**Degree of spin polarisation near the Fermi level and net spin moment per atom computed for crystals that contain iron**

Here are 12 crystals that contain iron. For each I give the degree of spin polarisation near the Fermi level and net spin moment per atom as I calculated them at the PW91 level with VASP 6.6.1.

| crystal | structure | degree of spin polarisation (%) | net moment per atom (μB) |
|---|---|---|---|
| Fe7W | Im-3m | 0.1 | 1.7 |
| FeRu | CsCl type | 19.4 | 1.4 |
| FePt3 | Cu3Au type | 38.6 | 1.1 |
| AlFe3 | Fm-3m | 45.4 | 1.5 |
| GaFe3 | Fm-3m | 46.2 | 1.5 |
| FeNiPt | P3m1 | 59.4 | 1.2 |
| FeNi3 | Cu3Au type | 61.7 | 1.2 |
| FePd | P4/mmm | 62.2 | 1.6 |
| FePd | R-3m | 70.2 | 1.6 |
| AlFe | CsCl type | 72.6 | 0.3 |
| VFe2Si | Heusler | 81.1 | 0.2 |
| FePd | CsCl type | 84.9 | 1.7 |

Of all the crystals here, FePd (CsCl type) has the highest degree of spin polarisation near the Fermi level, 84.9 %, and Fe7W the lowest degree of spin polarisation near the Fermi level, 0.1 %. I looked for a trend between net spin moment per atom and degree of spin polarisation near the Fermi level, but the values look scattered. If I take only the 3 crystals that contain palladium, the degree of spin polarisation near the Fermi level averages 72.4 %. The others average 47.2 %.